# Crystals that contain caesium, calculated minimum direct gaps

Calculations with HSEsol in VASP gave the minimum direct gaps of 18 crystals that contain caesium, which are listed here. All structures were relaxed with PBEsol before these calculations. No calculation is involved in the mean atomic mass, which is determined by the formula.

```
crystal,mean atomic mass (u),minimum direct gap (eV)
Cs2PdI6 (Fm-3m),125.96,0.49
Cs2SnI6 (Fm-3m),127.33,0.65
CsGeBr3 (R3m),89.05,0.84
CsNa2CuTe2 (P4mm),82.94,1.34
CsNa2CuSe2 (P4mm),66.73,1.37
Cs4NiPdSb4 (C2/m),118.38,1.38
CsSb2Se4 (P-1),98.90,1.84
Cs2PtC2 (P-3m1),96.98,1.91
CsNaPb2Br6 (P4/mmm),104.97,2.16
Cs2SnBr6 (Fm-3m),95.99,2.33
Cs6CuAuO2 (P-6m2),109.00,2.43
Cs2PdCl6 (Fm-3m),64.99,2.60
Cs4SnPbCl12 (P4/mmm),71.28,2.78
Cs2TiBr2Cl4 (Imm2),68.37,2.83
CsCu2Br3 (Cmcm),83.29,3.35
CsKNiF6 (F-43m),38.30,4.29
Cs2PdF6 (Fm-3m),54.03,4.58
CsKF2 (P4/mmm),52.50,7.03
```

Of the crystals listed, CsKF2 has the largest minimum direct gap (7.03 eV) and Cs2PdI6 the smallest minimum direct gap (0.49 eV). In most cases, a higher mean atomic mass goes with a smaller minimum direct gap. The tendency does not hold for Cs6CuAuO2 and CsNa2CuTe2. Although Cs6CuAuO2 has the higher mean atomic mass, 109.00 u compared with 82.94 u, its minimum direct gap of 2.43 eV is larger than the 1.34 eV of CsNa2CuTe2. Averaged over the 3 crystals that contain fluorine, the minimum direct gap is 5.30 eV, against 1.89 eV for the rest.